# Crystals of space group P-3m1 and their calculated band gap and effective hole mass

All band gap and effective hole mass values for the 10 crystals of space group P-3m1 below were calculated in VASP at the PBEsol level.

| crystal | band gap (eV) | hole mass (mₑ) |
|---|---|---|
| CaMg2Se3 | 2.2 | 0.4 |
| BaCa2S3 | 1.8 | 0.5 |
| Cd2PbS3 | 0.4 | 0.5 |
| NaLi2LaP2 | 0.7 | 0.5 |
| Li2SnO2 | 0.8 | 0.9 |
| ScTlMo2O8 | 3.5 | 1.2 |
| LuGa2BiO6 | 1.6 | 1.5 |
| ScIn2BiO6 | 1.2 | 1.6 |
| LuIn2BiO6 | 1.2 | 1.6 |
| LaLuAl2O6 | 3.2 | 1.9 |

The effective hole mass is largest for LaLuAl2O6, at 1.9 mₑ, and smallest for CaMg2Se3, at 0.4 mₑ. No evident connection between the band gap and the effective hole mass emerges from these data. Taken separately, the 6 crystals that contain oxygen average 1.4 mₑ in effective hole mass, and the rest average 0.5 mₑ. The calculations do not establish that each of these crystals can be made, and some of them have so far existed only on paper.